**Crystals that contain phosphorus and their calculated Young's modulus and static permittivity**

The table below gives the Young's modulus and static permittivity of 8 crystals that contain phosphorus, as calculated with PBE+D3(BJ) in VASP. Unlike the other columns, the mean atomic mass requires no calculation, being fixed by the formula.

| crystal | mean atomic mass (u) | Young's modulus (GPa) | static relative permittivity |
|---|---|---|---|
| ZrPCl (P3m1) | 52.55 | 52.83 | 22 |
| BP (zinc blende) | 20.89 | 381.33 | 9 |
| ZrPI (P3m1) | 83.03 | 58.03 | 20 |
| Be2PI (P3m1) | 43.97 | 63.72 | 9 |
| AlB2PN2 (Cm) | 17.93 | 124.73 | 10 |
| AlB3PN3 (Pmm2) | 16.55 | 153.45 | 10 |
| ZrHf3P4I4 (P3m1) | 104.85 | 58.83 | 19 |
| Zr3HfP4I4 (P3m1) | 90.30 | 58.05 | 19 |

Of the crystals in the table, BP has the highest Young's modulus, at 381.33 GPa, and ZrPCl the lowest, at 52.83 GPa. The Young's modulus generally decreases as the static permittivity increases. Where the static permittivity is higher, the Young's modulus is for the most part lower. Compare AlB3PN3 and Be2PI: the static permittivity is higher for AlB3PN3 (10 against 9), whereas the Young's modulus of AlB3PN3 is higher (153.45 GPa against 63.72 GPa). This does not follow the tendency. Averaged over the 3 crystals that contain boron, the Young's modulus amounts to 219.84 GPa. For the others, the average is 58.29 GPa.